Table: density, elastic constant C11 and shear modulus of crystals of space group P3m1

We look at 7 crystals of space group P3m1. Their density, elastic constant C11 and shear modulus were calculated with r2SCAN. The code was VASP. The mean atomic mass does not depend on the method. It follows from the formula.

```
crystal     density (g/cm³)  C11 (GPa)  shear modulus (GPa)  mean atomic mass (u)
AlIn3N4                6.20      239.4                 64.8                    53
Al2InAs3               4.42      127.2                 38.6                    66
GaAlSb2                4.84      103.4                 32.9                    85
Al2InSb3               4.72       94.5                 28.6                    89
Al2InBiAs2             5.32       90.0                 25.4                    88
Al2InBi3               6.37       72.4                 21.5                   133
Mg2CdTe2Se             4.34       65.7                 14.9                    83
```

The order by shear modulus and the order by elastic constant C11 are identical here. AlIn3N4 has the highest elastic constant C11, at 239.4 GPa. Mg2CdTe2Se has the lowest, at 65.7 GPa.